**Calculated Young's modulus, elastic constant C13 and elastic constant C44 of crystals that contain oxygen**

This table holds calculated Young's modulus, elastic constant C13 and elastic constant C44 for 12 crystals that contain oxygen. The calculations used PBE and were run in VASP 6.6.1.

```
crystal,Young's modulus (GPa),C13 (GPa),C44 (GPa)
SiGeO4 (P-42_1m),385.47,165,169.76
ZrSiO (P4/nmm),275.29,83,94.83
CdSnO3 (R-3),111.94,80,26.69
CaAs2O6 (P-31m),160.83,50,45.37
TaPb2BiO6 (R-3),111.54,69,49.99
Al2O3 (R-3),307.66,68,88.83
GdLuO3 (P3m1),98.56,93,74.86
KLaSn2O6 (P4/mmm),206.76,83,74.78
CsLiTeO4 (I-4),28.43,13,7.52
ScGa2BiO6 (R3),153.84,71,52.09
Ba2TaInO6 (P4/mmm),198.44,75,70.11
SrAs2O6 (P-31m),148.21,50,42.77
```

SiGeO4 and CsLiTeO4 mark the two ends of the Young's modulus range. The value is 385.47 GPa for SiGeO4 and 28.43 GPa for CsLiTeO4. Where the elastic constant C44 is higher, the Young's modulus is mostly higher too. GdLuO3 and CaAs2O6 go against this tendency. GdLuO3 has the higher elastic constant C44 of the two (74.86 GPa against 45.37 GPa). Yet its Young's modulus is lower: 98.56 GPa against 160.83 GPa.